Below are calculated values of the volume per atom, effective hole mass and effective electron mass for 6 crystals of space group C222. The method throughout was r2SCAN, run in the unnamed code.

| crystal | volume per atom (Å³) | hole mass (mₑ) | electron mass (mₑ) |
|---|---|---|---|
| Mg2CdHg2Te5 | 34.7 | 0.229 | 0.10 |
| Mg4Cd5HgTe10 | 34.7 | 0.312 | 0.14 |
| TiC2O6 | 11.3 | 1.977 | 2.04 |
| In6SbAsP4 | 27.6 | 0.104 | 0.04 |
| Si2SnO6 | 16.1 | 1.960 | 0.62 |
| Sn9Pb3O16 | 17.6 | 0.942 | 0.31 |

If the table is sorted by effective electron mass, it is sorted by effective hole mass too, without exception. Averaged over the 3 crystals that contain oxygen, the effective electron mass is 0.99 mₑ. For the remainder the average is 0.09 mₑ. Effective hole mass hardly separates TiC2O6 from Si2SnO6 (1.977 mₑ and 1.960 mₑ), whereas effective electron mass does so clearly (2.04 mₑ and 0.62 mₑ).

A caution: some of these crystals exist only on paper, and calculations like these cannot show whether they can be made.